Films that contain oxygen: electron affinity, ionisation energy and band gap

The 9 films that contain oxygen in the table come with their electron affinity, ionisation energy and band gap. These are rev-vdW-DF2 results from CP2K 2026.2. All calculations start from structures relaxed with PBE.

```json
[
  {"crystal": "MgTi2O5(001)", "crystal structure": "Cmcm", "film": "10.1 Å", "electron affinity (eV)": 4.28, "ionisation energy (eV)": 6.41, "band gap (eV)": 2.13},
  {"crystal": "LiNbO3(10-11)", "crystal structure": "R-3", "film": "13.0 Å", "electron affinity (eV)": 4.05, "ionisation energy (eV)": 7.69, "band gap (eV)": 3.64},
  {"crystal": "BaAgO2(001)", "crystal structure": "Cmcm", "film": "8.7 Å", "electron affinity (eV)": 3.52, "ionisation energy (eV)": 4.39, "band gap (eV)": 0.87},
  {"crystal": "ZrHfSeO3(010)", "crystal structure": "–", "film": "10 Å, Se at the surface", "electron affinity (eV)": 4.76, "ionisation energy (eV)": 6.66, "band gap (eV)": 1.91},
  {"crystal": "LaNbO4(001)", "crystal structure": "I4_1/a", "film": "8.8 Å", "electron affinity (eV)": 3.21, "ionisation energy (eV)": 7.08, "band gap (eV)": 3.87},
  {"crystal": "ZrHfO4(010)", "crystal structure": "–", "film": "10 Å, O at the surface", "electron affinity (eV)": 4.00, "ionisation energy (eV)": 7.31, "band gap (eV)": 3.31},
  {"crystal": "Al2O3(100)", "crystal structure": "C2/m", "film": "11.6 Å", "electron affinity (eV)": 2.76, "ionisation energy (eV)": 7.12, "band gap (eV)": 4.35},
  {"crystal": "ZrHfSO3(010)", "crystal structure": "–", "film": "10 Å, S at the surface", "electron affinity (eV)": 4.89, "ionisation energy (eV)": 7.24, "band gap (eV)": 2.35},
  {"crystal": "Sr2ZrSnO6(100)", "crystal structure": "P4/mbm", "film": "8.7 Å", "electron affinity (eV)": 4.15, "ionisation energy (eV)": 6.16, "band gap (eV)": 2.02}
]
```

A higher ionisation energy mostly goes with a larger band gap here. LiNbO3(10-11) breaks the pattern when set beside Al2O3(100). Its ionisation energy is higher (7.69 eV against 7.12 eV). Its band gap, however, is smaller (3.64 eV against 4.35 eV).

The tendency also fails for ZrHfO4(010) and LaNbO4(001). ZrHfO4(010) has a higher ionisation energy than LaNbO4(001) (7.31 eV vs. 7.08 eV). Its band gap, however, is smaller than that of LaNbO4(001) (3.31 eV vs. 3.87 eV). The highest ionisation energy in the table belongs to LiNbO3(10-11), at 7.69 eV. The lowest belongs to BaAgO2(001), at 4.39 eV.